Silicon-doped crystals: distance to the site's neighbours and change in volume per atom

This table covers 17 silicon-doped crystals. Their distance to the site's neighbours and change in volume per atom were calculated with LDA using VASP 6.6.1.

| crystal | crystal structure | defect | mean distance to neighbours (Å) | change in volume (%) |
|---|---|---|---|---|
| B2PN | R3m | Si-doped, cell of 28 atoms | 1.91 | -0.040 |
| Al2SbAs | R3m | Si-doped, cell of 28 atoms | 2.53 | 0.032 |
| CeOs4P12 | Im-3 | Si-doped, cell of 34 atoms | 2.37 | 0.302 |
| Al5Cu2 | P-1 | Si-doped, cell of 35 atoms | 2.69 | -0.441 |
| Mg2NbAlO6 | R3 | Si-doped, cell of 40 atoms | 1.82 | -0.567 |
| AgInTe2 | P-4m2 | Si-doped, cell of 32 atoms | 2.59 | -1.037 |
| GaInN2 | P3m1 | Si-doped, +0.75% biaxial strain in the (0001) plane, cell of 36 atoms | 2.34 | 2.713 |
| AlBAs2 | R3m | Si-doped, cell of 28 atoms | 1.99 | -0.869 |
| In2AsP | P3m1 | Si-doped, cell of 36 atoms | 2.53 | -0.313 |
| B3SbAs2 | P3m1 | Si-doped, cell of 24 atoms | 2.05 | -0.671 |
| ZnGeP2 | I-42d | Si-doped, cell of 32 atoms | 2.26 | -0.571 |
| Ga4AsP3 | P-4m2 | Si-doped, cell of 32 atoms | 2.27 | -0.594 |
| Al3GaSb4 | P-4m2 | Si-doped, cell of 32 atoms | 2.43 | -1.632 |
| Sc5InN6 | P-3m1 | Si-doped, cell of 48 atoms | 2.02 | -1.999 |
| Ga3InO6 | R3 | Si-doped, cell of 40 atoms | 1.84 | 0.036 |
| GaAlP2 | P3m1 | Si-doped, cell of 36 atoms | 2.36 | 0.442 |
| AlGa4P5 | R3m | Si-doped, cell of 30 atoms | 2.38 | 0.706 |

Between Si-doped Sc5InN6, at -1.999 %, and Si-doped GaInN2, at 2.713 %, lie all other changes in volume per atom of the table. No clear relation between change in volume per atom and distance to the site's neighbours appears in this table. Close in change in volume per atom at -0.567 % and -0.571 %, Si-doped Mg2NbAlO6 and Si-doped ZnGeP2 stand well apart in distance to the site's neighbours, at 1.82 Å and 2.26 Å.